**Calculated mean nearest-neighbour distance, work function and surface energy of films with (11-20) faces that contain carbon**

Unnamed-code calculations with r2SCAN give the mean nearest-neighbour distance, work function and surface energy listed here for 13 films with (11-20) faces that contain carbon.

```
crystal,crystal structure,film,mean nearest-neighbour distance (Å),work function (eV),surface energy (J/m²)
WMo2C3(11-20),P-6m2,5.8 Å,2.0879,4.414,3.700
V2C(11-20),CdI2 type,7.1 Å,1.9707,3.598,3.673
TaNbC2(11-20),R-3m,9.4 Å,2.1551,3.829,3.285
HfNb2VC4(11-20),R3m,7.9 Å,2.0882,3.650,3.235
ScNbC2(11-20),R-3m,6.4 Å,2.0805,3.323,2.935
V3Al2WC2(11-20),P3m1,7.3 Å,2.1408,3.938,2.917
HfMoCN(11-20),P3m1,5.9 Å,2.0725,3.971,2.736
NbVC2(11-20),P-6m2,8.8 Å,2.0443,3.635,2.509
MoSiC2(11-20),P3m1,9.3 Å,1.8925,4.545,2.028
Nb2SbC(11-20),P6_3/mmc,8.3 Å,2.3215,4.169,1.902
Si3C(11-20),R3m,6.6 Å,1.9745,4.886,1.086
Si3SnC2(11-20),P3m1,5.3 Å,1.9399,4.811,0.897
Ge2Sn3C(11-20),P3m1,6.2 Å,2.3752,4.571,0.472
```

Where the work function is larger, the surface energy is usually lower. The trend fails for WMo2C3(11-20) against NbVC2(11-20). Work function: 4.414 eV and 3.635 eV. Surface energy: 3.700 J/m² and 2.509 J/m². So WMo2C3(11-20) has the larger work function, yet its surface energy is higher. 3 crystals here contain silicon. Their surface energy averages 1.337 J/m², against 2.736 J/m² for the others.